A table of point defects in crystals that contain phosphorus and their maximum shift of a host atom, maximum gap near the Fermi level and outward shift of the neighbours

Here we look at 11 point defects in crystals that contain phosphorus. For each one, the table gives the maximum shift of a host atom, maximum gap near the Fermi level and outward shift of the neighbours, calculated with PBE using VASP 6.6.1.

| crystal | crystal structure | defect | max. shift of a host atom (Å) | max. gap near the Fermi level (eV) | mean outward shift of neighbours (Å) |
|---|---|---|---|---|---|
| Al2Ga4Sb3P3 | P-4m2 | Ga vacancy (site 2 of 2), cell of 23 atoms | 0.89 | 0.31 | −0.3 |
| MgSiP2 | I-42d | P vacancy, cell of 31 atoms | 0.27 | 0.43 | −0.2 |
| Al2AsP | R3m | P-on-As antisite, cell of 52 atoms | 0.07 | 1.44 | −0.1 |
| Al3Ga3AsP5 | Cm | Al vacancy (next to 1 As and 3 P), cell of 23 atoms | 0.26 | 1.21 | 0.0 |
| GaP | R-3m | Ga vacancy, cell of 27 atoms | 0.54 | 0.36 | 0.0 |
| MgSnP2 | I-42d | Mg-on-Sn antisite, cell of 32 atoms | 0.08 | 1.23 | 0.0 |
| KZnP | P6_3/mmc | Zn vacancy, −1% biaxial strain in the (0001) plane, cell of 23 atoms | 0.11 | 0.63 | 0.0 |
| AlInP2 | R3m | P-on-Al antisite, cell of 28 atoms | 0.16 | 0.77 | 0.0 |
| Ga2AsP | P-4m2 | As-on-P antisite, cell of 32 atoms | 0.07 | 0.78 | 0.1 |
| Ga4AsP3 | P-4m2 | Ga-on-P antisite (site 2 of 2), cell of 32 atoms | 0.09 | 0.52 | 0.1 |
| B2PN | P-4m2 | P-on-N antisite, cell of 32 atoms | 0.26 | 0.61 | 0.3 |

The maximum shift of a host atom and the maximum gap near the Fermi level tend to move in opposite directions: where the maximum shift of a host atom is larger, the maximum gap near the Fermi level is mostly smaller. Here is one case that does not fit: the maximum shift of a host atom is 0.26 Å for the Al vacancy in Al3Ga3AsP5 and 0.09 Å for the Ga-on-P antisite in Ga4AsP3, while the maximum gap near the Fermi level is 1.21 eV for the Al vacancy in Al3Ga3AsP5 and 0.52 eV for the Ga-on-P antisite in Ga4AsP3, so the Al vacancy in Al3Ga3AsP5 has the larger maximum gap near the Fermi level of the two. Averaged over the 4 crystals that contain arsenic, the maximum gap near the Fermi level is 0.99 eV. Over all the others, it is 0.62 eV. The largest maximum gap near the Fermi level belongs to the P-on-As antisite in Al2AsP (1.44 eV), and the smallest to the Ga vacancy in Al2Ga4Sb3P3 (0.31 eV).